**Computed electron affinity, band gap and ionisation energy of films that contain silicon**

We calculated electron affinity, band gap and ionisation energy for 7 films that contain silicon. The method was r2SCAN. The program was VASP. The results are listed below. The crystal structures were relaxed with PBE before these calculations.

| crystal | crystal structure | film | electron affinity (eV) | band gap (eV) | ionisation energy (eV) |
|---|---|---|---|---|---|
| Si3H(111) | – | 10 Å, H-capped, H at the surface | 3.621 | 1.37 | 4.992 |
| Si3F(111) | – | 10 Å, H-capped, F at the surface | 5.816 | 1.14 | 6.959 |
| SiGeO4(001) | P2_1/c | 9.4 Å | 4.304 | 3.22 | 7.525 |
| Si2C(100) | Imm2 | 9.7 Å | 4.899 | 0.66 | 5.563 |
| K2SiF6(110) | Fm-3m | 11.7 Å | 1.015 | 7.78 | 8.791 |
| SiS2(110) | – | 14 Å, S at the surface | 4.258 | 2.80 | 7.060 |
| Si5SnC2(010) | Cm | 3.6 Å | 4.161 | 1.03 | 5.195 |

The ionisation energy ranges from 4.992 eV for Si3H(111) to 8.791 eV for K2SiF6(110). Crystals with a larger band gap mostly have a higher ionisation energy as well. Si3H(111) and Si2C(100) are one exception to this. The band gap of Si3H(111) is larger (1.37 eV against 0.66 eV). Its ionisation energy is lower (4.992 eV against 5.563 eV).